# A table of calculated volume per atom and density for crystals that contain tin

Using GPAW 26.7.0 and PBE, we determined the volume per atom and density of 9 crystals that contain tin. The table summarizes these results. The column for mean atomic mass followed from the composition alone and did not depend on the calculations.

| crystal | structure | volume per atom (Å³) | mean atomic mass (u) | density (g/cm³) |
|---|---|---|---|---|
| SiSn3O8 | C2/m | 11.281 | 42.7 | 6.28 |
| SrSnO3 | P3m1 | 14.244 | 50.9 | 5.93 |
| HfSn3F10 | Pmmm | 14.051 | 51.8 | 6.12 |
| Si3Ge4Sn | Amm2 | 23.888 | 61.7 | 4.29 |
| SnAsF | half-Heusler | 20.061 | 70.9 | 5.87 |
| HfSnC2 | P-4m2 | 16.400 | 80.3 | 8.13 |
| CoCu5Sn6 | P-3m1 | 18.832 | 90.7 | 8.00 |
| LaYRh6Sn4 | P6/mmm | 20.205 | 110.0 | 9.04 |
| SnBi | I-4m2 | 31.467 | 163.8 | 8.65 |

The data showed a general tendency for the volume per atom to be larger where the mean atomic mass was higher. Against this tendency, the mean atomic mass of CoCu5Sn6 (90.7 u) exceeded that of Si3Ge4Sn (61.7 u), while the volume per atom of CoCu5Sn6, at 18.832 Å³, was smaller than that of Si3Ge4Sn, at 23.888 Å³.